## Crystals of space group P-4m2: effective electron mass, minimum direct gap and volume per atom

Below are 13 crystals of space group P-4m2 with their effective electron mass, minimum direct gap and volume per atom. The values come from r2SCAN calculations run in VASP. The mean atomic mass is not a calculated result. It follows from the chemical formula.

```
crystal	electron mass (mₑ)	mean atomic mass (u)	minimum direct gap (eV)	volume per atom (Å³)
HgPbS2	0.28	118.0	1.241	30.63
MgCdTe2	0.15	98.0	1.996	34.50
Y3AgAs2Te2	1.06	97.5	1.572	31.84
In2AsP	0.04	83.9	0.526	27.08
Al3InSb2As2	0.12	73.6	1.309	27.48
ZrHf3O8	1.07	62.9	4.956	11.03
YCuS2	0.32	54.1	1.942	23.15
Mg2TeS	0.29	52.1	2.274	27.66
Al2SbP	0.27	51.7	0.943	24.68
RbTiCuN2	0.44	45.0	1.387	16.73
ZrGeO4	0.30	38.0	1.683	10.67
YAl2Ga3N6	0.29	36.3	2.156	12.04
AlBN2	0.40	16.5	3.626	8.07
```

- The volume per atom mostly follows the mean atomic mass. A higher mean atomic mass usually comes with a larger volume per atom.
- ZrHf3O8 and Al2SbP go against this. Although ZrHf3O8 has the higher mean atomic mass of the two (62.9 u and 51.7 u), its volume per atom of 11.03 Å³ is smaller than the 24.68 Å³ of Al2SbP.
- The 3 crystals that contain nitrogen have a mean volume per atom of 12.28 Å³. For the others, the mean is 24.87 Å³.
- The volume per atom ranges from 8.07 Å³ for AlBN2 to 34.50 Å³ for MgCdTe2.